**Density and volume per atom of crystals of space group R-3m**

The table below collects the density and volume per atom for 12 crystals of space group R-3m, computed with PBEsol in the unnamed code. As for the mean atomic mass, that's read straight off the formula rather than computed.

```
crystal  density (g/cm³)  volume per atom (Å³)  mean atomic mass (u)
BiTe                8.77                  31.9                168.29
Te                  6.77                  31.3                127.60
TlGaO2              9.76                  13.0                 76.53
CdCl2               3.87                  26.2                 61.10
MoS2                5.15                  17.2                 53.36
AlNi3               7.34                  11.5                 50.77
GaP                 4.14                  20.2                 50.35
K4InP2              2.17                  36.3                 47.59
Ti8C5               4.69                  12.1                 34.08
Ti2HC               4.65                   9.7                 27.19
MgO                 3.54                   9.4                 20.15
Li4SO               1.84                  11.4                 12.64
```

Of all the crystals here, TlGaO2 gives the highest density, 9.76 g/cm³, and Li4SO the lowest density, 1.84 g/cm³. There's a trend here: go to a higher density and the mean atomic mass tends to be higher too. Take Ti8C5 and CdCl2, though. The density of Ti8C5 is higher, 4.69 g/cm³ to 3.87 g/cm³, but its mean atomic mass, at 34.08 u, is lower than the 61.10 u of CdCl2. Look at the volumes per atom, 26.2 Å³ for CdCl2 and 12.1 Å³ for Ti8C5. Density is mean atomic mass over that volume, so the extra room in CdCl2 outweighs its heavier atoms and makes it the less dense crystal.